For 7 crystals of space group P6_3/mmc, maximum atomic spin moments as calculated with LAK using VASP. Crystal structures relaxed with r2SCAN before these calculations. Mean atomic mass follows from the formula, not from the calculations.

| crystal | mean atomic mass (u) | max. spin moment of an atom (μB) |
|---|---|---|
| BaCoO3 | 48.85 | 0.81 |
| TiAg3 | 92.87 | 1.17 |
| RbNiCl3 | 50.10 | 1.62 |
| Co2Sn | 78.86 | 1.93 |
| InCo2 | 77.56 | 2.07 |
| BaMnO3 | 48.05 | 2.83 |
| Mn3Ge | 59.36 | 3.63 |

No clear link between maximum atomic spin moment and mean atomic mass appears here.